## Density of states near the Fermi level and net spin moment per atom across sheets that contain vanadium

Table of density of states near the Fermi level and net spin moment per atom for 8 sheets that contain vanadium. The calculations were done in FLEUR with PBE.

```
crystal   DOS within 0.2 eV of the Fermi level (states/eV per atom)  net moment per atom (μB)
VPt2Se6                                                         0.6                      0.12
VO2                                                             0.5                      0.21
VPt2Te6                                                         0.5                      0.18
VSnSe2S2                                                        0.5                      0.16
VPt2S6                                                          0.4                      0.11
VWSe4                                                           0.6                      0.00
ZrVSe2S2                                                        0.5                      0.18
VSn2S6                                                          0.3                      0.11
```

Sorting by net spin moment per atom leaves the density of states near the Fermi level column without any clear trend.